For 13 crystals that contain oxygen, the density and minimum direct gap were calculated with rVV10 in VASP, and the table gathers the results.

| crystal | structure | density (g/cm³) | minimum direct gap (eV) |
|---|---|---|---|
| H9C14NO | P2_1/c | 1.508 | 0.39 |
| BaSiO3 | cubic perovskite | 6.231 | 0.98 |
| CdSnO2 | Cmc2_1 | 6.858 | 1.19 |
| MgSnO3 | I4/mcm | 5.135 | 1.50 |
| TiSi3O8 | Cmmm | 4.095 | 1.66 |
| BaTiO3 | cubic perovskite | 5.890 | 1.82 |
| MgHfO3 | I4/mcm | 6.643 | 1.91 |
| MgTiO3 | I4/mcm | 3.711 | 2.16 |
| HfPbO3 | cubic perovskite | 9.977 | 2.37 |
| LiPO3 | R3m | 1.915 | 3.10 |
| SnSO4 | Pnma | 4.329 | 3.83 |
| MgH2O2 | P-3m1 | 2.389 | 4.20 |
| HfO2 | I4_1/amd | 8.133 | 4.62 |

Across the table, minimum direct gaps run from 0.39 eV for H9C14NO to 4.62 eV for HfO2. Set against each other, the densities and minimum direct gaps of these crystals scatter without a clear pattern.